## Calculated interlayer binding energy, minimum direct gap and layer spacing for sheets that contain selenium

Each of the 8 sheets that contain selenium in the table was calculated with rev-vdW-DF2 in VASP 6.6.1, and the columns give the interlayer binding energy, minimum direct gap and layer spacing that came out.

| crystal | form | binding energy of the two layers (J/m²) | minimum direct gap (eV) | layer spacing (Å) |
|---|---|---|---|---|
| PbSe | turned 180°, Pb over a hollow | 0.30 | 0.6 | 4.380 |
| WSe2 | turned 180°, Se over a hollow | 0.32 | 1.6 | 6.662 |
| MoSe2 | turned 180°, Se over Se | 0.23 | 1.5 | 7.113 |
| MoTeSe | turned 180°, Te over Mo | 0.38 | 0.8 | 6.772 |
| WTeSe | parallel, Se over Te | 0.23 | 0.8 | 7.468 |
| Ga2TeSe | parallel, Te over Ga | 0.24 | 0.8 | 8.242 |
| GeSe | turned 180°, Ge over a hollow | 0.25 | 1.6 | 4.508 |
| Ge2BiSbSe5 | parallel, Se over Se | 0.19 | 0.6 | 17.116 |

There is a tendency in the table: a larger layer spacing mostly comes with a lower interlayer binding energy. An example that breaks the trend is MoTeSe, which has a larger layer spacing than PbSe (6.772 Å and 4.380 Å) but an interlayer binding energy that is higher (0.38 J/m² and 0.30 J/m²).